### Calculated volume per atom, maximum zone-centre phonon frequency without LO shift and minimum optical phonon frequency of crystals of four elements

This table gives the volume per atom, maximum zone-centre phonon frequency without LO shift and minimum optical phonon frequency of 7 crystals of four elements. All values were calculated with PBE using VASP.

```
crystal     structure  volume per atom (Å³)  max. phonon at Γ, no LO shift (cm⁻¹)  min. optical phonon at Γ (cm⁻¹)
Cs2InAgI6       Fm-3m                 43.45                                 114.0                           −33.87
In4SbAsP2         R3m                 29.64                                 296.9                            30.07
Al2GaSbAs2       P3m1                 25.85                                 352.9                            48.27
SrCaNCl           R3m                 21.42                                 397.8                           105.63
Ti2NiPtSi2     Pmc2_1                 14.10                                 411.9                            94.77
In2BSb2As        P3m1                 27.96                                 569.0                            30.79
HfSiGe2O8          C2                 18.00                                1021.9                            38.43
```

- Crystals with a larger volume per atom tend to have a lower minimum optical phonon frequency, although the trend is not without exceptions.
- For Al2GaSbAs2 and HfSiGe2O8, the trend is reversed: Al2GaSbAs2 has the larger volume per atom of the two (25.85 Å³ and 18.00 Å³), but the minimum optical phonon frequency of Al2GaSbAs2 (48.27 cm⁻¹) is higher than that of HfSiGe2O8 (38.43 cm⁻¹).
- The 3 crystals that contain indium have a mean volume per atom of 33.68 Å³, compared with 19.84 Å³ for the others.

In this table I list negative frequencies for imaginary modes. An imaginary frequency shows that the structure is not stable in this form.